Results for crystals of four elements: minimum direct gaps

The table below lists the minimum direct gaps of 12 crystals of four elements, which I calculated with r2SCANh in VASP. For the structures I relied on a prior relaxation with PBE, a separate method from the one behind these numbers. One column differs from the others: the mean atomic mass is given by the formula, not by the calculations.

```
crystal              minimum direct gap (eV)  mean atomic mass (u)
SrLi4TeC (R3m)                          1.06                    36
Sc2HfSiO7 (Cm)                          6.12                    37
LaYAl2O6 (P-3m1)                        5.09                    38
LuYAl2O6 (P-3m1)                        5.36                    41
VGaSb4O10 (Cm)                          3.10                    48
Sr2HfTiO6 (P4/m)                        3.92                    50
ZrHf2SiO8 (Amm2)                        5.04                    50
La2LuAlO6 (Pm)                          4.77                    58
TiSnPb2O6 (P4mm)                        3.54                    68
Rb2SrCaBr6 (P2_1/c)                     5.81                    78
Rb2BaSrBr6 (P2_1/c)                     5.67                    88
Rb2SrPbBr6 (P2_1/c)                     3.57                    95
```

If we sort the table by minimum direct gap, SrLi4TeC comes at one end with 1.06 eV and Sc2HfSiO7 at the other with 6.12 eV. Here mean atomic mass and minimum direct gap do not follow each other in any obvious way.